## Point defects in crystals that contain tungsten: defect formation energy and maximum gap near the Fermi level

Here are 16 point defects in crystals that contain tungsten with their defect formation energy and maximum gap near the Fermi level. The values were calculated with r2SCAN+D3(BJ), using VASP.

| crystal | crystal structure | defect | defect formation energy (eV) | max. gap near the Fermi level (eV) |
|---|---|---|---|---|
| W2Mo3Se7S3 | Cm | S-on-Mo antisite (next to 6 Se), cell of 30 atoms | 5.2 | 0.32 |
| W2TeSeS2 | P3m1 | Te vacancy, cell of 23 atoms | 1.8 | 0.34 |
| WMo3Se2S6 | Pmm2 | S-on-Mo antisite (next to 2 S and 4 Se), cell of 24 atoms | 5.9 | 0.38 |
| WS2 | P6_3/mmc | S-on-W antisite, cell of 24 atoms | 7.6 | 0.38 |
| WMo3SeS7 | Cm | S vacancy (site 6 of 7), cell of 23 atoms | 3.6 | 0.39 |
| WSeS | P-6m2 | S vacancy (site 2 of 2), cell of 47 atoms | 3.8 | 0.40 |
| W2MoTeS5 | Cm | S vacancy (site 1 of 5), cell of 26 atoms | 3.2 | 0.44 |
| W3MoS8 | Pmm2 | S-on-W antisite (site 1 of 3), cell of 24 atoms | 6.2 | 0.45 |
| W3MoSe5S3 | P3m1 | Se vacancy (site 5 of 5), cell of 35 atoms | 3.0 | 0.45 |
| W2Mo2Se3S5 | P3m1 | S vacancy (site 5 of 5), cell of 35 atoms | 3.7 | 0.54 |
| WMoTeS3 | P3m1 | S-on-Te antisite, cell of 24 atoms | -1.6 | 0.64 |
| W2TeSe2S | P3m1 | Te-on-Se antisite (site 1 of 2), cell of 24 atoms | 0.9 | 0.64 |
| WMoS4 | Pmma | Cu interstitial, cell of 25 atoms | 1.5 | 0.67 |
| W2SeS3 | P3m1 | H interstitial, cell of 25 atoms | 1.5 | 0.71 |
| WMoSeS3 | P3m1 | S-on-Se antisite, cell of 24 atoms | -0.5 | 1.01 |
| WMo3S8 | Imm2 | W-on-Mo antisite (site 1 of 2), cell of 24 atoms | 0.2 | 1.01 |

The defect formation energy and the maximum gap near the Fermi level mostly move in opposite directions here, with a higher defect formation energy usually meaning a smaller maximum gap near the Fermi level. The tendency does not hold for the S-on-W antisite in W3MoS8 and the Te vacancy in W2TeSeS2. Although the S-on-W antisite in W3MoS8 has a higher defect formation energy (6.2 eV against 1.8 eV), its maximum gap near the Fermi level (0.45 eV) is larger than that of the Te vacancy in W2TeSeS2 (0.34 eV).

These are neutral defects, with energies given for exchange of atoms with the pure elements.